## A computational survey of maximum zone-centre phonon frequency without LO shift, density and mean nearest-neighbour distance in crystals that contain carbon

Using AM05 within VASP 6.6.1, we calculated the maximum zone-centre phonon frequency without LO shift, density and mean nearest-neighbour distance of 7 crystals that contain carbon. The results are collected in the table.

\begin{tabular}{lrrrr}
\hline
crystal & structure & max. phonon at Γ, no LO shift (cm⁻¹) & density (g/cm³) & mean nearest-neighbour distance (Å) \\
\hline
Mg2C & antifluorite & 404.63 & 2.518 & 2.350 \\
Li2GeC & P6\_3/mmc & 600.68 & 3.222 & 2.281 \\
Zn2C & antifluorite & 267.12 & 7.017 & 2.222 \\
MgSc2C2 & P-6m2 & 594.60 & 2.983 & 2.183 \\
Rb2PtC2 & P-3m1 & 1784.57 & 4.905 & 2.173 \\
Rb2PdC2 & P-3m1 & 1817.32 & 3.776 & 2.172 \\
Be2C & antifluorite & 712.71 & 2.483 & 1.868 \\
\hline
\end{tabular}

- Crystals with a larger mean nearest-neighbour distance tend to have a lower maximum zone-centre phonon frequency without LO shift.
- This tendency is not without exceptions. Although Mg2C has the larger mean nearest-neighbour distance (2.350 Å against 2.222 Å for Zn2C), its maximum zone-centre phonon frequency without LO shift of 404.63 cm⁻¹ is higher than that of Zn2C, 267.12 cm⁻¹.
- A similar mean nearest-neighbour distance does not imply a similar maximum zone-centre phonon frequency without LO shift, as the case of MgSc2C2 (2.183 Å, 594.60 cm⁻¹) and Rb2PdC2 (2.172 Å, 1817.32 cm⁻¹) shows.